## Calculated Poisson's ratio, elastic constant C13 and lattice parameter a of crystals of space group I-42m

All entries in the table below, the Poisson's ratio, elastic constant C13 and lattice parameter a of 11 crystals of space group I-42m, are results of calculations with PBE performed in the unnamed code.

| crystal | Poisson's ratio | C13 (GPa) | a (Å) |
|---|---|---|---|
| Be3HgO4 | 0.30 | 126.75 | 4.283 |
| CdAg2GeSe4 | 0.36 | 40.58 | 5.973 |
| GaCd2CuS4 | 0.33 | 53.18 | 5.611 |
| ZnBe3O4 | 0.26 | 140.18 | 4.057 |
| Zr2GeSnO8 | 0.35 | 107.03 | 5.047 |
| CaBe3O4 | 0.33 | 131.00 | 4.408 |
| Na3BiO4 | 0.34 | 35.67 | 5.244 |
| MgBe3O4 | 0.27 | 140.69 | 4.066 |
| Be3CoO4 | 0.27 | 143.41 | 4.051 |
| Li2CdGeSe4 | 0.31 | 25.24 | 5.869 |
| Be3CdO4 | 0.29 | 132.26 | 4.251 |

- Crystals with a larger lattice parameter a mostly show a lower elastic constant C13, even if a few do not follow this pattern.
- A counterexample is provided by CdAg2GeSe4 and Na3BiO4. With a lattice parameter a of 5.973 Å, CdAg2GeSe4 lies above Na3BiO4 at 5.244 Å, but its elastic constant C13, at 40.58 GPa, is higher than the 35.67 GPa found for Na3BiO4.
- A useful split is between the 6 crystals that contain beryllium and the others. The mean elastic constant C13 is 135.72 GPa for the former and 52.34 GPa for the latter.
- In this set, no crystal exceeds Be3CoO4 in elastic constant C13 (143.41 GPa), and none falls below Li2CdGeSe4 (25.24 GPa).